### Results for the densities of crystals of space group P6/mmm

We calculated the densities of 14 crystals of space group P6/mmm with r2SCAN, using the unnamed plane-wave code, and collected the results in the table below. Values of the mean atomic mass were taken from the formula of each crystal rather than from the calculations.

| crystal | mean atomic mass (u) | density (g/cm³) |
|---|---|---|
| TlBi2 | 207.45 | 10.79 |
| Tl | 204.38 | 11.16 |
| W | 183.84 | 17.77 |
| La | 138.91 | 6.16 |
| Hf2Si | 128.35 | 11.65 |
| TaAs | 127.94 | 10.62 |
| InSe | 96.90 | 5.97 |
| Nb | 92.91 | 8.39 |
| Zr | 91.22 | 6.55 |
| Rb | 85.47 | 1.55 |
| AlNi2 | 48.12 | 6.89 |
| Ti | 47.87 | 4.66 |
| AlFe2 | 46.22 | 6.04 |
| Si2F | 25.06 | 3.03 |

The highest density in the table was found for W, at 17.77 g/cm³, and the lowest for Rb, at 1.55 g/cm³. Across the table, the mean atomic mass and the density mostly increased together. The tendency did not hold for InSe compared with AlNi2: with a higher mean atomic mass (96.90 u against 48.12 u), InSe had a lower density, 5.97 g/cm³ against 6.89 g/cm³. Density is the mean atomic mass divided by the volume per atom. For InSe, the volume per atom of 27.0 Å³, against 11.6 Å³ for AlNi2, was large enough to make it the less dense crystal even though its atoms were heavier. The trend was likewise not followed by La relative to Nb. The mean atomic mass was 138.91 u for La and 92.91 u for Nb, while the density was 6.16 g/cm³ for La and 8.39 g/cm³ for Nb, so a higher mean atomic mass was paired with a density that was lower. The comparison of La and Nb showed that the heavier atoms of La were outweighed by the room they occupied. Its volume per atom was 37.4 Å³, against 18.4 Å³, and since density is mean atomic mass divided by volume per atom, La was the less dense of the two.